Calculated minimum direct gaps for crystals that contain tellurium

For 8 crystals that contain tellurium, the minimum direct gaps were calculated with G0W0@PBE using VASP 6.6.1, and the results are given below. All structures used here had been relaxed beforehand with PBE. Mean atomic masses were taken from the formulas and did not come from the calculations.

| crystal | mean atomic mass (u) | minimum direct gap (eV) |
|---|---|---|
| Li2Te (antifluorite) | 47.16 | 4.518 |
| SrLi3InTe4 (P-43m) | 81.52 | 2.059 |
| Y2Te2S (P-6m2) | 93.01 | 2.438 |
| ZnCdTeSe (Pmm2) | 96.09 | 1.075 |
| ZnTe (P6_422) | 96.49 | 0.851 |
| MgCdTe2 (P3m1) | 97.98 | 2.061 |
| GeTe (rock salt) | 100.11 | 0.344 |
| Cd2TeSe (P-4m2) | 107.85 | 0.911 |

At 4.518 eV, Li2Te showed the largest minimum direct gap of the table. GeTe showed the smallest minimum direct gap, at 0.344 eV. Mean atomic mass and minimum direct gap tended to move in opposite directions: where the mean atomic mass was higher, the minimum direct gap was mostly smaller. Against this tendency, the minimum direct gap of MgCdTe2 (2.061 eV) was larger than that of ZnCdTeSe (1.075 eV), even though its mean atomic mass was higher (97.98 u against 96.09 u).